The work function, surface energy, mean nearest-neighbour distance and density of states near the Fermi level shown for these 12 films with (311) faces come from PBEsol calculations run in VASP.

```
crystal,crystal structure,film,work function (eV),surface energy (J/m²),mean nearest-neighbour distance (Å),DOS within 0.2 eV of the Fermi level (states/eV per atom)
Sr(311),bcc,8.0 Å,2.52,0.5,3.96,1.5
La(311),fcc,10.8 Å,3.00,1.0,3.51,1.7
Mg(311),fcc,8.1 Å,3.66,0.8,3.08,0.5
Al(311),fcc,6.1 Å,4.20,1.1,2.80,0.4
Al2Pd(311),antifluorite,5.3 Å,4.47,1.7,2.47,0.6
Cu(311),fcc,10.7 Å,4.55,1.9,2.47,0.3
Co(311),fcc,10.4 Å,4.58,3.0,2.39,1.1
CoSi2(311),fluorite,6.4 Å,4.81,2.3,2.28,0.5
Ni(311),fcc,11.5 Å,4.81,2.7,2.40,1.7
NiSi2(311),fluorite,8.1 Å,5.04,1.6,2.29,0.3
Pd(311),fcc,10.5 Å,5.04,2.0,2.68,2.1
Au(311),fcc,6.2 Å,5.22,1.2,2.77,0.3
```

- Au(311) has the largest work function in the table (5.22 eV). The smallest belongs to Sr(311) (2.52 eV).
- A larger mean nearest-neighbour distance mostly goes with a smaller work function.
- Au(311) runs against this: its mean nearest-neighbour distance is larger than that of Co(311) (2.77 Å against 2.39 Å), yet its work function is larger (5.22 eV against 4.58 eV).